Below are 6 single layers that contain sulfur. For each, the table gives band gap and effective electron mass as calculated with GLLB-SC in GPAW. Before these calculations, all structures had been relaxed with PBEsol.

| crystal | band gap (eV) | electron mass (mₑ) |
|---|---|---|
| PbS | 2.9 | 0.18 |
| In8Te4Se3S | 2.0 | 0.22 |
| Hg2Sb2Se5S | 1.5 | 0.22 |
| W2SeS3 | 2.5 | 0.35 |
| CdS | 1.6 | 0.45 |
| Sr3SO6 | 6.7 | 0.63 |

The band gap of Sr3SO6 is 6.7 eV, the largest here. The band gap of Hg2Sb2Se5S is 1.5 eV, the smallest here. The band gap does not follow the effective electron mass in any clear way in these data. Mean band gap: 2.0 eV for the 3 crystals that contain selenium, 3.7 eV for the rest.